# Worked example: shear modulus and elastic constant C33 of crystals of space group P-6m2

This exercise uses 18 crystals of space group P-6m2. Their shear modulus and elastic constant C33 come from calculations with SevenNet-0 in SevenNet. The mean atomic mass needs no calculation of the crystal. The formula is enough.

| crystal | mean atomic mass (u) | shear modulus (GPa) | C33 (GPa) |
|---|---|---|---|
| TaNbN2 | 75 | 152 | 767 |
| TiTaCN | 64 | 97 | 581 |
| ZrVN2 | 43 | 91 | 529 |
| Ta2SeC | 113 | 78 | 503 |
| Nb2CO | 53 | 73 | 537 |
| Mn4AlGaC2 | 43 | 46 | 174 |
| TaPt6Mo | 181 | 46 | 318 |
| Zr4ZnGeC2 | 66 | 43 | 149 |
| Sc2AgGeN4 | 41 | 36 | 206 |
| LiNi6P4 | 44 | 36 | 199 |
| Al5CuIr | 56 | 30 | 202 |
| Cu7Ir | 80 | 28 | 257 |
| GaFe6Bi | 77 | 25 | 160 |
| Zr2V | 78 | 20 | 156 |
| Ba2AuPtAs2 | 136 | 19 | 67 |
| Zr3Hf4Al | 127 | 13 | 106 |
| AlCu4Si | 52 | 11 | 186 |
| NaCuHg | 96 | 10 | 19 |

- Of all the crystals, TaNbN2 has the highest elastic constant C33. It is 767 GPa. At the other end stands NaCuHg, with 19 GPa.
- There is a trend. A higher shear modulus tends to go with a higher elastic constant C33.
- The trend has exceptions. One is Mn4AlGaC2. Its shear modulus is 46 GPa, above the 28 GPa of Cu7Ir. But its elastic constant C33, 174 GPa, is lower than the 257 GPa of Cu7Ir.